The maximum zone-centre phonon frequency without LO shift, minimum optical phonon frequency and minimum direct gap in the following table are calculated values. They were obtained with r2SCAN+D3(BJ) in VASP for 12 crystals that contain selenium. Keep in mind that the mean atomic mass is given by the formula. It is not an output of the calculations.

| crystal | structure | max. phonon at Γ, no LO shift (cm⁻¹) | min. optical phonon at Γ (cm⁻¹) | mean atomic mass (u) | minimum direct gap (eV) |
|---|---|---|---|---|---|
| Bi4Te4SeS | P2/m | 184.37 | 35 | 145.7 | 0.56 |
| GeSeS | P2/m | 362.53 | 97 | 61.2 | 0.43 |
| SiSe2 | Ibam | 507.76 | 52 | 62.0 | 2.29 |
| Sb4Te4SeS | P2/m | 189.27 | 43 | 110.8 | 0.22 |
| SnSe2 | CdI2 type | 250.91 | 123 | 92.2 | 1.48 |
| InSe | P-6m2 | 229.09 | 17 | 96.9 | 0.82 |
| H3SeC4 | P2_1/c | 3240.86 | 33 | 16.3 | 2.60 |
| GaIn3Se3S | P3m1 | 280.21 | 17 | 85.4 | 0.94 |
| InSe | R3m | 228.89 | 40 | 96.9 | 0.82 |
| SbAsTeSe2 | P2/m | 213.37 | -89 | 96.4 | 0.31 |
| InSe | C2/m | 222.23 | 62 | 96.9 | 1.62 |
| SeO2 | Aea2 | 918.74 | -34 | 37.0 | 2.28 |

The highest maximum zone-centre phonon frequency without LO shift in the table belongs to H3SeC4 and the lowest maximum zone-centre phonon frequency without LO shift to Bi4Te4SeS. On the whole, the mean atomic mass falls as the maximum zone-centre phonon frequency without LO shift rises: where the maximum zone-centre phonon frequency without LO shift is higher, the mean atomic mass is mostly lower. Not every pair fits. Take InSe (P-6m2) (maximum zone-centre phonon frequency without LO shift 229.09 cm⁻¹, mean atomic mass 96.9 u) and SbAsTeSe2 (maximum zone-centre phonon frequency without LO shift 213.37 cm⁻¹, mean atomic mass 96.4 u): InSe (P-6m2) has the higher maximum zone-centre phonon frequency without LO shift, yet its mean atomic mass is higher. The table writes imaginary phonon frequencies as negative numbers. Any such entry tells us that this form of the structure is not stable.